## Computed densities of states near the Fermi level for crystals that contain strontium

Below are 10 crystals that contain strontium. Their densities of states near the Fermi level were calculated with PBE. The program was CP2K 2026.2. The crystal structures were relaxed beforehand with PBEsol. Note the difference between the columns. The mean atomic mass follows from the formula, not from the calculations.

| crystal | structure | mean atomic mass (u) | DOS within 0.2 eV of the Fermi level (states/eV per atom) |
|---|---|---|---|
| SrAl2SnO6 | P4/mmm | 35.6 | 0.233 |
| SrFeO3 | cubic perovskite | 38.3 | 0.209 |
| SrCa2CO | P3m1 | 39.2 | 0.896 |
| SrNbO3 | Imma | 45.7 | 0.242 |
| Sr2NbSnO6 | P4/mmm | 48.3 | 0.314 |
| Sr2NbSbO6 | Pmm2 | 48.6 | 0.296 |
| BaSrZrNbO6 | F-43m | 50.5 | 0.202 |
| SrCd2CO | P3m1 | 68.1 | 0.188 |
| SrNi2Ge2 | I4/mmm | 70.1 | 0.634 |
| SrHg2CO | P3m1 | 103.4 | 0.231 |

SrCa2CO has the highest density of states near the Fermi level, with 0.896 states/eV per atom. SrCd2CO has the lowest, with 0.188 states/eV per atom. In this table the mean atomic mass and the density of states near the Fermi level show no clear relation.